## Table of effective electron mass and effective hole mass for crystals that contain gallium

We ran LDA calculations in SIESTA for 12 crystals that contain gallium, and the table gives their effective electron mass and effective hole mass. All structures used here come from a prior relaxation with PBEsol.

```
crystal,electron mass (mₑ),hole mass (mₑ)
GaAsP2Se6 (P2_1),0.64,0.6
YAlGaInO6 (R3),0.33,2.1
Sc4AlGaN6 (C2/m),0.33,0.4
YSc3GaN5 (Cm),0.27,0.5
Ga2AgAuS4 (P222_1),0.09,0.2
ScAlGa2N4 (P-42m),0.28,1.6
Ga3In2N5 (R3m),0.07,0.2
GaN (wurtzite),0.18,0.4
GaAlN2 (P3m1),0.24,0.7
Al5Ga2InN8 (Cm),0.26,0.6
MgAlGaO4 (Imma),0.33,1.6
Ga3In2P5 (R3m),0.10,0.2
```

Crystals with a larger effective hole mass mostly have a larger effective electron mass as well. Compare GaAlN2 with Sc4AlGaN6. With 0.7 mₑ, GaAlN2 has a larger effective hole mass than Sc4AlGaN6 (0.4 mₑ), and still its effective electron mass of 0.24 mₑ is smaller than that of Sc4AlGaN6, which is 0.33 mₑ. Another case that does not fit is ScAlGa2N4 compared with GaAsP2Se6. With 1.6 mₑ, ScAlGa2N4 has a larger effective hole mass than GaAsP2Se6 with 0.6 mₑ, and still the effective electron mass of ScAlGa2N4 (0.28 mₑ) is smaller than that of GaAsP2Se6 (0.64 mₑ). The largest effective electron mass in the table belongs to GaAsP2Se6, at 0.64 mₑ. At the other end is Ga3In2N5, with 0.07 mₑ.